## Computed maximum zone-centre phonon frequency without LO shift and Debye temperature of crystals of four elements

We report maximum zone-centre phonon frequency without LO shift and Debye temperature of 13 crystals of four elements, all computed with MACE-MPA-0 using MACE.

| crystal | structure | max. phonon at Γ, no LO shift (cm⁻¹) | elastic Debye temperature (K) |
|---|---|---|---|
| Ba2NbAlO6 | P4/mmm | 631.1 | 540.85 |
| NiRu2SiGe2 | P3m1 | 215.6 | 152.91 |
| Ba2TaAlO6 | P4/mmm | 656.7 | 509.20 |
| Hf2Ti2TaN5 | Imm2 | 524.2 | 483.68 |
| Y2AlGa2N5 | R-3m | 618.3 | 483.81 |
| Mg4SiGeO8 | C2/m | 678.9 | 697.35 |
| YScInN3 | P3m1 | 544.5 | 552.81 |
| Sc2SiSnO7 | Cm | 984.1 | 478.13 |
| MnNiPdPt | P2/m | 235.5 | 332.90 |
| NiCuPdSn | Pmn2_1 | 202.5 | 282.07 |
| ZrTaSiN | R3m | 343.2 | 295.29 |
| HfTi3Al2C2 | P3m1 | 530.3 | 520.09 |
| K2NbSbO6 | Fm-3m | 799.7 | 655.34 |

Maximum zone-centre phonon frequency without LO shift and Debye temperature tend to increase together across the table. Compared with YScInN3, Sc2SiSnO7 has a higher maximum zone-centre phonon frequency without LO shift, 984.1 cm⁻¹ against 544.5 cm⁻¹, but a lower Debye temperature, 478.13 K against 552.81 K. The maximum zone-centre phonon frequency without LO shift is highest for Sc2SiSnO7, at 984.1 cm⁻¹, and lowest for NiCuPdSn, at 202.5 cm⁻¹.